# Computed ionisation energy, electron affinity and minimum direct gap across sheets that contain tin

I run HSE03 calculations in VASP 6.6.1 for 8 sheets that contain tin, and the table shows the resulting ionisation energy, electron affinity and minimum direct gap. The structures come from an earlier relaxation with PBEsol, not with the method used here.

| crystal | ionisation energy (eV) | electron affinity (eV) | minimum direct gap (eV) |
|---|---|---|---|
| SnSe2 | 6.39 | 5.136 | 1.643 |
| Hf3SnSe7S | 6.11 | 5.423 | 1.341 |
| GeSnSb4Se8 | 5.32 | 4.742 | 0.860 |
| SnSb2Te4 | 4.86 | 4.184 | 0.866 |
| GeSnSb4S8 | 5.68 | 4.935 | 0.941 |
| SnBi2Te4 | 5.18 | 4.279 | 1.083 |
| GeSnPCl | 5.68 | 4.267 | 1.634 |
| SnCl2 | 7.08 | 4.089 | 3.796 |

- Of all the crystals here, SnCl2 comes out with the largest minimum direct gap (3.796 eV), while GeSnSb4Se8 has the smallest (0.860 eV).
- The ionisation energy and the minimum direct gap mostly go together. A higher ionisation energy usually comes with a larger minimum direct gap.
- Against this tendency, Hf3SnSe7S has a higher ionisation energy than GeSnPCl (6.11 eV against 5.68 eV) and yet a smaller minimum direct gap (1.341 eV against 1.634 eV).